## Table of volume per atom and formation energy, crystals of three elements

This table covers 13 crystals of three elements. The columns give volume per atom and formation energy, calculated with PBEsol in the unnamed plane-wave code.

| crystal | volume per atom (Å³) | formation energy (eV/atom) |
|---|---|---|
| TiTa5C6 (P-3m1) | 10.782 | -0.743 |
| CoPdSi2 (P2_1) | 12.167 | -0.519 |
| Ti3TaSi4 (Pmmm) | 14.489 | -0.540 |
| CaFe2As2 (I4/mmm) | 15.741 | -0.602 |
| Sc2Pt3Si2 (Pbam) | 15.759 | -1.248 |
| Hf2Al3Ni (R-3m) | 15.895 | -0.540 |
| MoSiSn (P3_212) | 16.215 | -0.079 |
| GaBAs2 (P3m1) | 17.858 | 0.044 |
| NaAuSe (P4/nmm) | 20.927 | -0.428 |
| YMgGa (P-62m) | 21.901 | -0.536 |
| Sr5V5Si6 (Cm) | 23.331 | -0.078 |
| AlGa5Sb6 (P3m1) | 28.639 | -0.118 |
| Ac2ZnHg (Heusler) | 29.901 | -0.370 |

Ac2ZnHg has the largest volume per atom in the table, 29.901 Å³. The smallest volume per atom belongs to TiTa5C6, with 10.782 Å³. Crystals with a higher formation energy mostly have a larger volume per atom as well. GaBAs2 and Ac2ZnHg break the trend. The formation energy is higher for GaBAs2 (0.044 eV/atom) than for Ac2ZnHg (-0.370 eV/atom). The volume per atom is smaller for GaBAs2 (17.858 Å³) than for Ac2ZnHg (29.901 Å³). The crystals that contain gallium number 3. Their volume per atom is 22.799 Å³ on average, against 17.521 Å³ for the others.